We start from 15 films with (11-20) faces. For each of them the table gives the band gap and ionisation energy, calculated at the HSEsol level with VASP. Each crystal structure was first relaxed with PBE, and the calculations started from these geometries.

\begin{tabular}{lrrrr}
\hline
crystal & crystal structure & film & band gap (eV) & ionisation energy (eV) \\
\hline
BaSnF6(11-20) & R-3 & 11.4 Å & 7.2 & 10.99 \\
BN(11-20) & wurtzite & 10.2 Å & 5.4 & 7.64 \\
Al2InP3(11-20) & P3m1 & 4.0 Å & 2.9 & 6.35 \\
Si5Ge(11-20) & P3m1 & 3.9 Å, H-capped & 2.8 & 5.56 \\
NaAuTe(11-20) & P6\_3/mmc & 9.4 Å & 2.8 & 5.82 \\
LaInCu2O4(11-20) & – & 8 Å, In at the surface & 2.7 & 6.15 \\
ZnCdTe2(11-20) & P3m1 & 9.0 Å & 2.5 & 5.99 \\
Cd2TeSe(11-20) & P3m1 & 9.1 Å & 2.2 & 6.19 \\
ScAlGaN3(11-20) & P3m1 & 9.2 Å & 2.1 & 5.09 \\
Al2SbAs(11-20) & P3m1 & 8.4 Å & 1.9 & 5.61 \\
Ga2SbAs(11-20) & P3m1 & 8.4 Å & 1.6 & 5.37 \\
GaInSb2(11-20) & R3m & 4.5 Å & 1.6 & 5.31 \\
Hg2SeS(11-20) & P3m1 & 8.7 Å & 1.6 & 6.25 \\
BaYbPBr(11-20) & R3m & 6.7 Å & 1.3 & 3.52 \\
Y3C2I(11-20) & P-3m1 & 7.5 Å & 1.0 & 3.17 \\
\hline
\end{tabular}

Crystals with a larger band gap mostly have a higher ionisation energy as well, although this is a tendency rather than a strict rule. The tendency does not hold for Si5Ge(11-20) and Hg2SeS(11-20). The band gap of Si5Ge(11-20) is larger, 2.8 eV against 1.6 eV, but its ionisation energy, 5.56 eV, is lower than that of Hg2SeS(11-20), 6.25 eV. The band gap is largest for BaSnF6(11-20), at 7.2 eV, and smallest for Y3C2I(11-20), at 1.0 eV.